For 15 crystals of space group P4/mmm I calculated the mean nearest-neighbour distance and density with r2SCAN, using GPAW, and collected the results in the table below. The mean atomic mass isn't a calculated result. It follows directly from the chemical formula.

```
crystal,mean nearest-neighbour distance (Å),mean atomic mass (u),density (g/cm³)
KNaH2,2.64,16.0,1.4
NaO,2.25,19.5,3.1
Mg5CdO6,2.09,27.5,4.5
NaBiS2,2.76,74.0,5.4
Y3InPN3,2.46,56.8,5.7
AlNi,2.48,42.8,6.0
TeSe,2.86,103.3,6.1
BaSrNb2O6,2.19,50.7,6.3
InAs,2.84,94.9,6.7
SnPb3S4,2.94,108.6,6.9
TiIn,2.98,81.3,7.2
AgBiTe2,3.10,143.0,8.0
ZrHfB2,2.43,72.8,8.4
HfAlCo2,2.59,80.8,9.8
TaRu3W4,2.72,152.4,16.5
```

Looking down the columns, crystals with a higher mean atomic mass usually also show a larger mean nearest-neighbour distance. TaRu3W4 and TiIn go against the trend. The mean atomic mass is higher for TaRu3W4 (152.4 u versus 81.3 u), but the mean nearest-neighbour distance of TaRu3W4 (2.72 Å) is smaller than that of TiIn (2.98 Å). The mean nearest-neighbour distance ranges from 2.09 Å for Mg5CdO6 up to 3.10 Å for AgBiTe2.